## Minimum direct gap, density and mean nearest-neighbour distance of crystals of space group Pbam

The table below gives the minimum direct gap, density and mean nearest-neighbour distance for 14 crystals of space group Pbam, all of them calculated with PBE in the unnamed plane-wave code.

| crystal | minimum direct gap (eV) | density (g/cm³) | mean nearest-neighbour distance (Å) |
|---|---|---|---|
| Ta2O5 | 3.03 | 5.832 | 1.869 |
| Al4Bi2O9 | 2.84 | 6.002 | 1.871 |
| Ca2SnO4 | 2.77 | 4.644 | 2.179 |
| Mg2SnO4 | 2.74 | 4.768 | 2.052 |
| Nb2O5 | 2.58 | 3.533 | 1.855 |
| Ca2PbO4 | 1.68 | 5.846 | 2.248 |
| TiCd2O4 | 1.47 | 6.473 | 2.070 |
| HfCd2O4 | 1.37 | 8.218 | 2.147 |
| Cd2SiO4 | 0.95 | 6.726 | 1.958 |
| Nb2Pd3S8 | 0.87 | 4.515 | 2.372 |
| Nb2Pd3Se8 | 0.67 | 5.981 | 2.493 |
| Cd2SnO4 | 0.44 | 7.317 | 2.157 |
| Nb2S5 | 0.36 | 2.902 | 2.293 |
| Nb2Pd3Te8 | 0.26 | 6.750 | 2.669 |

I find the largest minimum direct gap for Ta2O5 (3.03 eV) and the smallest minimum direct gap for Nb2Pd3Te8 (0.26 eV). I observe a general tendency for the minimum direct gap to be smaller in crystals whose mean nearest-neighbour distance is larger, with some exceptions. This does not hold for Ca2SnO4 and Cd2SiO4. Although Ca2SnO4 has the larger mean nearest-neighbour distance (2.179 Å against 1.958 Å), its minimum direct gap (2.77 eV) is larger than that of Cd2SiO4 (0.95 eV). The series Nb2Pd3S8 0.87 eV, Nb2Pd3Se8 0.67 eV, Nb2Pd3Te8 0.26 eV differs only in one element, taken down a group, and the minimum direct gap falls monotonically along it.